## Electron affinity, ionisation energy and minimum direct gap of films with (11-20) faces

This table gathers 9 films with (11-20) faces and gives the electron affinity, ionisation energy and minimum direct gap of each, as LAK predicts them in VASP 6.6.1. We take the structures as relaxed with r2SCAN and do not relax them again.

| crystal | crystal structure | film | electron affinity (eV) | ionisation energy (eV) | minimum direct gap (eV) |
|---|---|---|---|---|---|
| Cs2PtC2(11-20) | P-3m1 | 11.5 Å | 0.97 | 1.84 | 1.3 |
| ScGaN2(11-20) | P3m1 | 5.0 Å | 2.79 | 4.60 | 1.9 |
| Be4CdSe2S3(11-20) | R3m | 7.2 Å | 3.13 | 6.37 | 3.2 |
| Al2GaIn2P5(11-20) | R3m | 4.0 Å | 3.52 | 6.06 | 2.7 |
| Al3GaInP5(11-20) | R3m | 3.9 Å | 3.54 | 6.20 | 2.7 |
| AlSb(11-20) | wurtzite | 8.7 Å | 3.59 | 5.25 | 1.8 |
| GaInP2(11-20) | P3m1 | 8.0 Å | 3.60 | 5.78 | 2.4 |
| GeSnTeSe(11-20) | R3m | 8.4 Å | 3.89 | 4.87 | 1.1 |
| GeTe(11-20) | R3m | 6.3 Å | 4.20 | 4.97 | 0.8 |

Between Cs2PtC2(11-20), at 1.84 eV, and Be4CdSe2S3(11-20), at 6.37 eV, lie the ionisation energies of all the other crystals. Where the minimum direct gap is larger, the ionisation energy tends to be higher too. With a minimum direct gap of 1.3 eV, Cs2PtC2(11-20) outranks GeTe(11-20) at 0.8 eV. Its ionisation energy, however, comes out lower: 1.84 eV for Cs2PtC2(11-20) against 4.97 eV for GeTe(11-20).